**Crystals of space group Fmm2 compared by band gaps**

Calculated values of band gaps are tabulated for 9 crystals of space group Fmm2. The method is PBE and the program VASP 6.6.1. The mean atomic mass column is obtained from the formula, not from the calculations.

```
crystal     mean atomic mass (u)  band gap (eV)
ScAl7N8                    21.62            2.9
P                          30.97            0.0
RuSi6                      38.51            0.0
GaN                        41.87            1.1
Ga3O2                      48.23            0.0
ZnCd3Se2S2                 78.08            0.8
GeSb2Te4                  118.08            0.0
PbSe                      143.09            1.6
Pb4Te3Se                  161.32            0.6
```

The band gap does not follow the mean atomic mass in any evident way in these data.